# Crystals that contain vanadium compared by effective electron mass and band gap

Calculations with LDA, run in GPAW 26.7.0, provide the effective electron mass and band gap of the 6 crystals that contain vanadium in the table below. The crystal structures come from an earlier relaxation with PBEsol.

| crystal | structure | electron mass (mₑ) | band gap (eV) |
|---|---|---|---|
| Rb2KVO8 | I-42m | 3.25 | 1.023 |
| MgV2O6 | C2/m | 2.60 | 2.439 |
| Ta3VS10 | Pm | 1.60 | 0.460 |
| TaVS5 | P2_1/m | 1.39 | 0.447 |
| VInC2 | R3m | 0.76 | 0.605 |
| VIn2PO8 | Amm2 | 0.53 | 2.743 |

We find no clear pattern between the band gap and the effective electron mass in these crystals. On average, the effective electron mass is 2.13 mₑ for the 3 crystals that contain oxygen and 1.25 mₑ for the rest.